# The ionisation energy and minimum direct gap of films that contain nitrogen

The following table gives calculated values for 11 films that contain nitrogen: the ionisation energy and minimum direct gap, obtained with PBE in Quantum ESPRESSO 7.5.

<table>
<tr><th>crystal</th><th>crystal structure</th><th>film</th><th>ionisation energy (eV)</th><th>minimum direct gap (eV)</th></tr>
<tr><td>Sc5AlN6(100)</td><td>C2/m</td><td>14.1 Å</td><td>3.167</td><td>0.2</td></tr>
<tr><td>Lu2Sc4Al3N9(10-10)</td><td>–</td><td>8 Å, Lu at the surface</td><td>3.413</td><td>0.5</td></tr>
<tr><td>Sc4InN5(110)</td><td>I4/mmm</td><td>9.1 Å</td><td>3.847</td><td>0.9</td></tr>
<tr><td>Al2PN(100)</td><td>P-4m2</td><td>12.4 Å</td><td>4.841</td><td>1.3</td></tr>
<tr><td>Li2SnN2(10-11)</td><td>P-3m1</td><td>5.1 Å</td><td>3.826</td><td>1.3</td></tr>
<tr><td>Al5AsP3N(100)</td><td>–</td><td>8 Å, N at the surface</td><td>5.172</td><td>1.4</td></tr>
<tr><td>GaInAsN(11-20)</td><td>R3m</td><td>3.8 Å</td><td>5.365</td><td>1.8</td></tr>
<tr><td>AlInSbN3(100)</td><td>–</td><td>10 Å, Sb at the surface</td><td>4.956</td><td>1.8</td></tr>
<tr><td>NbNO(110)</td><td>I4_1md</td><td>7.0 Å</td><td>6.308</td><td>1.9</td></tr>
<tr><td>ScAlN2(11-20)</td><td>P3m1</td><td>8.4 Å</td><td>4.269</td><td>2.2</td></tr>
<tr><td>BeSiN2(110)</td><td>I-42d</td><td>7.2 Å</td><td>6.040</td><td>2.5</td></tr>
</table>

As a tendency, a higher ionisation energy goes with a larger minimum direct gap. A few crystals may depart from it. The trend does not hold for Al5AsP3N(100) and ScAlN2(11-20). Although Al5AsP3N(100) has the higher ionisation energy, 5.172 eV compared with 4.269 eV, its minimum direct gap of 1.4 eV is smaller than that of ScAlN2(11-20), 2.2 eV. The largest minimum direct gap belongs to BeSiN2(110), at 2.5 eV. The smallest minimum direct gap belongs to Sc5AlN6(100), at 0.2 eV.